I calculated the defect formation energy and maximum shift of a host atom of 9 selenium interstitials in crystals that contain selenium with PET-MAD-S 1.6+D3(BJ) in UPET, and the table below lists the results.

| crystal | crystal structure | defect | defect formation energy (eV) | max. shift of a host atom (Å) |
|---|---|---|---|---|
| Zn4TeSe2S | P3m1 | Se interstitial, cell of 33 atoms | 2.2 | 1.06 |
| ScCu3Se3 | R-3 | Se interstitial, cell of 29 atoms | 2.0 | 1.30 |
| Sn2SeS3 | Ima2 | Se interstitial, cell of 25 atoms | 1.8 | 1.29 |
| BaCu2Se2 | I4/mmm | Se interstitial, cell of 26 atoms | 1.8 | 1.30 |
| Zn2TeSe | P3m1 | Se interstitial, cell of 37 atoms | 1.5 | 1.28 |
| BiSeI | Pnma | Se interstitial, cell of 25 atoms | 1.4 | 0.74 |
| NaCuSe | Cmme | Se interstitial, +0.8% biaxial strain in the (110) plane, cell of 25 atoms | 1.3 | 0.94 |
| K2Se | antifluorite | Se interstitial, cell of 25 atoms | 0.4 | 0.45 |
| Al4SeS3 | P3m1 | Se interstitial, cell of 33 atoms | -0.2 | 0.86 |

On the whole the defect formation energy goes up with the maximum shift of a host atom, with some exceptions. I note the Se interstitial in BaCu2Se2 as an exception. Against the Se interstitial in Zn4TeSe2S, it has the larger maximum shift of a host atom (1.30 Å against 1.06 Å), while its defect formation energy is lower (1.8 eV against 2.2 eV). The defect formation energy runs from -0.2 eV for the Se interstitial in Al4SeS3 up to 2.2 eV for the Se interstitial in Zn4TeSe2S.

For the record: neutral defects only, and energies relative to the pure elements for any atoms exchanged.